**Computed density and band gap for a set of crystals that contain beryllium**

We compute the density and band gap of 11 crystals that contain beryllium with rev-vdW-DF2, using VASP, and collect the results in the table below.

```
crystal             density (g/cm³)  band gap (eV)
BeHg2SiC2 (P-6m2)              8.00          0.000
BeFeCo2 (Heusler)              7.66          0.000
BePbTeS (R3m)                  6.75          0.000
BeCo (CsCl type)               6.57          0.000
ZrBeTeC (R3m)                  5.97          0.000
TiBeTeC (R3m)                  5.28          0.000
BeSe (zinc blende)             4.24          2.626
BeSiN2 (P-6m2)                 2.82          0.000
BeCl2 (CdI2 type)              2.57          5.798
BeS (zinc blende)              2.37          3.111
BeS (wurtzite)                 2.37          3.627
```

The band gap and the density run in opposite directions: where the band gap is larger, the density is usually lower. One exception is BeCl2: its band gap is larger than that of BeS (zinc blende) (5.798 eV against 3.111 eV), yet its density is higher (2.57 g/cm³ against 2.37 g/cm³). For the 3 entries that contain carbon, the average density comes to 6.42 g/cm³, while the remaining entries average 4.42 g/cm³.